# Summary of elastic constant C12, elastic constant C33 and shear modulus for crystals that contain gallium

This table holds calculated elastic constant C12, elastic constant C33 and shear modulus for 9 crystals that contain gallium, obtained with PET-MAD-S 1.6 in UPET 0.3.1.

\begin{tabular}{lrrrr}
\hline
crystal & structure & C12 (GPa) & C33 (GPa) & shear modulus (GPa) \\
\hline
Rb4TaGaF12 & P-3m1 & 18.02 & 23 & 13 \\
Rb4VGaF12 & P-3m1 & 17.85 & 26 & 12 \\
Al2GaSb3 & I-4m2 & 20.79 & 74 & 27 \\
GaIn4As3P2 & R3m & 41.05 & 118 & 29 \\
Ga2In2SbP3 & R3m & 38.56 & 130 & 31 \\
AlGa2In3As3N3 & P3m1 & 61.91 & 190 & 37 \\
Ga3In3As2N4 & P3m1 & 77.07 & 206 & 39 \\
GaInO3 & P6\_3/mmc & 151.29 & 292 & 85 \\
GaMo2 & P6\_3/mmc & 212.20 & 406 & 30 \\
\hline
\end{tabular}

The lowest shear modulus in the table belonged to Rb4VGaF12 (12 GPa), the highest to GaInO3 (85 GPa). A higher elastic constant C33 tended to go with a higher shear modulus. GaMo2 and AlGa2In3As3N3 went against this. GaMo2 had the higher elastic constant C33, 406 GPa against 190 GPa, but its shear modulus, 30 GPa, was lower than the 37 GPa of AlGa2In3As3N3.